Below are densities of states near the Fermi level for 10 crystals of space group P4/mmm. The values come from optB88-vdW calculations run in VASP. The crystal structures were relaxed beforehand with r2SCAN. Unlike the other columns, the mean atomic mass needs no calculation. The formula fixes it. Whether every one of these crystals can be made is not shown by such calculations. Some are known only on paper.

```
crystal    DOS within 0.2 eV of the Fermi level (states/eV per atom)  mean atomic mass (u)
SrHfTi2O6                                                      0.484                    46
ScRuBi2O6                                                      0.367                    66
TiAlRh2                                                        0.763                    70
HfRuPb2O6                                                      0.397                    79
TaRuPb2O6                                                      0.288                    79
TiCo2Ir                                                        1.102                    89
GaSb                                                           0.558                    96
CdSb                                                           0.466                   117
InSb                                                           0.577                   118
LuYTl6                                                         0.482                   186
```

In this table, mean atomic mass and density of states near the Fermi level show no clear relation.